**Transverse speed of sound and mean nearest-neighbour distance of crystals of three elements**

This table records the calculated transverse speed of sound and mean nearest-neighbour distance for 7 crystals of three elements. All calculations were done with PBE in GPAW 26.7.0.

```
crystal,transverse speed of sound (km/s),mean nearest-neighbour distance (Å)
GePb3Se4 (Pm-3m),1.980,3.05
LiIn2Rh (Heusler),2.125,2.83
NbWMo2 (Heusler),3.059,2.77
CsSrF3 (cubic perovskite),2.175,2.61
AlCuSe2 (I-42d),2.472,2.43
SrTiO3 (cubic perovskite),4.677,2.13
ScGaN2 (P3m1),3.626,2.02
```

A larger mean nearest-neighbour distance tended to go with a lower transverse speed of sound in this set. NbWMo2 did not follow this tendency. Its mean nearest-neighbour distance was larger than that of CsSrF3 (2.77 Å against 2.61 Å), yet its transverse speed of sound was higher, at 3.059 km/s against 2.175 km/s. The mean nearest-neighbour distance ranged from 2.02 Å for ScGaN2 to 3.05 Å for GePb3Se4, so these two crystals had the smallest and the largest mean nearest-neighbour distance in the set.